### Crystals of space group F-43m that contain tin: formation energy and density of states near the Fermi level

I calculated the formation energy and density of states near the Fermi level of 13 crystals of space group F-43m that contain tin with PBEsol. The program used was SIESTA 5.4.2. The results are collected in the table.

```json
[
  {"crystal": "Ni2AgSn", "formation energy (eV/atom)": 0.1193, "DOS within 0.2 eV of the Fermi level (states/eV per atom)": 0.617},
  {"crystal": "Ni2CuSn", "formation energy (eV/atom)": -0.0371, "DOS within 0.2 eV of the Fermi level (states/eV per atom)": 0.561},
  {"crystal": "ZrNi4Sn", "formation energy (eV/atom)": -0.3918, "DOS within 0.2 eV of the Fermi level (states/eV per atom)": 0.955},
  {"crystal": "Cu4AuSn", "formation energy (eV/atom)": -0.0248, "DOS within 0.2 eV of the Fermi level (states/eV per atom)": 0.354},
  {"crystal": "Ni2AuSn", "formation energy (eV/atom)": 0.0692, "DOS within 0.2 eV of the Fermi level (states/eV per atom)": 0.620},
  {"crystal": "Mg2AuSn", "formation energy (eV/atom)": -0.1634, "DOS within 0.2 eV of the Fermi level (states/eV per atom)": 0.478},
  {"crystal": "HfNi4Sn", "formation energy (eV/atom)": -0.3930, "DOS within 0.2 eV of the Fermi level (states/eV per atom)": 0.846},
  {"crystal": "Li2AgSn", "formation energy (eV/atom)": -0.3979, "DOS within 0.2 eV of the Fermi level (states/eV per atom)": 0.259},
  {"crystal": "InCu4Sn", "formation energy (eV/atom)": -0.0069, "DOS within 0.2 eV of the Fermi level (states/eV per atom)": 0.229},
  {"crystal": "Ag2AuSn", "formation energy (eV/atom)": -0.0590, "DOS within 0.2 eV of the Fermi level (states/eV per atom)": 0.229},
  {"crystal": "Cu4AgSn", "formation energy (eV/atom)": 0.0020, "DOS within 0.2 eV of the Fermi level (states/eV per atom)": 0.385},
  {"crystal": "CaNbSnPbO6", "formation energy (eV/atom)": -2.1091, "DOS within 0.2 eV of the Fermi level (states/eV per atom)": 0.493},
  {"crystal": "LiInPtSn", "formation energy (eV/atom)": -0.4464, "DOS within 0.2 eV of the Fermi level (states/eV per atom)": 0.275}
]
```

The table spans values of the formation energy from -2.1091 eV/atom to 0.1193 eV/atom. The top value is found for Ni2AgSn. The bottom value is found for CaNbSnPbO6. I could not find a clear trend between the formation energy and the density of states near the Fermi level in this table.

A similar formation energy does not mean a similar density of states near the Fermi level. ZrNi4Sn and Li2AgSn show this with a formation energy of -0.3918 eV/atom and -0.3979 eV/atom, but a density of states near the Fermi level of 0.955 states/eV per atom and 0.259 states/eV per atom. The crystals Ni2CuSn -0.0371 eV/atom, Ni2AgSn 0.1193 eV/atom, Ni2AuSn 0.0692 eV/atom differ in only one element. The formation energy does not follow a simple trend down the group.